### Calculated values of mean nearest-neighbour distance, maximum zone-centre phonon frequency without LO shift and minimum optical phonon frequency, crystals of space group Immm

Values of mean nearest-neighbour distance, maximum zone-centre phonon frequency without LO shift and minimum optical phonon frequency were calculated for 10 crystals of space group Immm using LDA in SIESTA and are tabulated here.

```
crystal  mean nearest-neighbour distance (Å)  max. phonon at Γ, no LO shift (cm⁻¹)  min. optical phonon at Γ (cm⁻¹)
Nb3RuO8                                1.993                                774.73                             −217
Na2NiO2                                2.027                                617.60                              147
Sc2GaN3                                2.158                                611.00                              124
Sc2InN3                                2.205                                561.85                              141
YSc2N3                                 2.238                                561.54                              158
RhP4                                   2.354                                296.73                              113
NiRu2                                  2.566                                264.00                              184
NbMo3                                  2.714                                275.05                              179
AgAu2                                  2.840                                158.77                               75
SnPb2S3                                2.888                                217.96                               31
```

Knowing the maximum zone-centre phonon frequency without LO shift of a crystal here says little about its minimum optical phonon frequency. Of the crystals in the table, NiRu2 has the highest minimum optical phonon frequency, at 184 cm⁻¹, and Nb3RuO8 has the lowest minimum optical phonon frequency, at −217 cm⁻¹. In the phonon frequency table, a negative value stands for an imaginary frequency, which indicates that the structure is unstable as given.